Screening crystals that contain oxygen by volume per atom and band gap

The volume per atom and band gap shown below for 7 crystals that contain oxygen were calculated with LDA, with every run done in VASP.

```
crystal            volume per atom (Å³)  band gap (eV)
ReO3 (ReO3 type)                 13.191            0.0
TiV2WO8 (Cmmm)                   10.034            0.0
LaScTiAlO6 (R3)                  11.018            0.0
Ba2SrTi3O9 (P4mm)                12.011            1.8
Ce2ZrO6 (P-3m1)                  12.103            1.9
Rb2KTa3O9 (P3m1)                 12.678            2.0
ScAlMgO4 (R3m)                   10.481            4.4
```

Knowing the band gap of a crystal in this set tells us little about its volume per atom. The 3 crystals that contain titanium have a mean band gap of 0.6 eV, compared with 2.1 eV for the rest. It should be kept in mind that such calculations cannot tell us whether every one of these crystals can actually be made. Some are known only on paper.